The table below lists 20 crystals of space group I4_1/a with their birefringence and lattice parameter c, all calculated with PBEsol in VASP 6.6.1.

```
crystal  birefringence, extraordinary less ordinary index  c (Å)
ZrTiO4                                            -0.1973  10.41
HfTiO4                                            -0.1927  10.32
ScVO4                                             -0.1747  10.55
Li4HN                                             -0.1435   9.82
HfSnO4                                            -0.0979  10.49
ZrSnO4                                            -0.0953  10.57
YNbO4                                             -0.0649  10.88
HfGeO4                                            -0.0647  10.44
SbAsO4                                            -0.0520  11.41
YTaO4                                             -0.0487  10.85
YAsO4                                             -0.0435  11.14
CaSO4                                             -0.0162  11.55
BaWO4                                              0.0037  12.53
ThGeO4                                             0.0045  11.45
CaTeO4                                             0.0136  11.29
SrWO4                                              0.0167  11.84
NaReO4                                             0.0281  11.55
RbTcO4                                             0.0283  13.09
LiLuF4                                             0.0322  10.50
LiYF4                                              0.0337  10.66
```

Crystals with a higher birefringence mostly have a larger lattice parameter c as well, although this is a tendency rather than a strict rule. Compare LiLuF4 with SbAsO4. Although the birefringence of LiLuF4 (0.0322) is higher than that of SbAsO4 (-0.0520), the lattice parameter c of LiLuF4 (10.50 Å) is smaller than that of SbAsO4 (11.41 Å). The 3 crystals that contain hafnium have a mean birefringence of -0.1184, while the others have a mean of -0.0397.